**Table of density of states near the Fermi level and formation energy for crystals that contain germanium**

We calculated density of states near the Fermi level and formation energy for 12 crystals that contain germanium. The method was PBE. The program was VASP. The results are listed below. The column of mean atomic mass comes from the chemical formula alone.

| crystal | structure | mean atomic mass (u) | DOS within 0.2 eV of the Fermi level (states/eV per atom) | formation energy (eV/atom) |
|---|---|---|---|---|
| GePb | zinc blende | 139.91 | 0.19 | 0.25 |
| Mn2HgIr4Ge | R-3m | 144.00 | 0.60 | 0.01 |
| NiRuGe4 | R-3m | 75.05 | 0.53 | −0.11 |
| In2Ge2Te4S | Cm | 101.93 | 0.30 | −0.14 |
| In2GeTe2S2 | Imm2 | 88.80 | 0.28 | −0.18 |
| NiPd2RuGe2 | P-4m2 | 86.31 | 0.79 | −0.30 |
| BaLuAl4Ge4 | P2/m | 71.07 | 0.23 | −0.34 |
| TiPdGe | P4/nmm | 75.64 | 0.84 | −0.43 |
| TiNbSi3Ge | C2 | 49.61 | 0.27 | −0.49 |
| Ni3IrSi3Ge | Pm | 65.65 | 0.28 | −0.49 |
| Ni3Pt3Si2Ge | P-6 | 98.90 | 0.26 | −0.55 |
| HfTi3Si3Ge | Pm | 59.87 | 0.31 | −0.72 |

The density of states near the Fermi level ranges from 0.19 states/eV per atom for GePb to 0.84 states/eV per atom for TiPdGe. No clear trend links formation energy and density of states near the Fermi level in these data.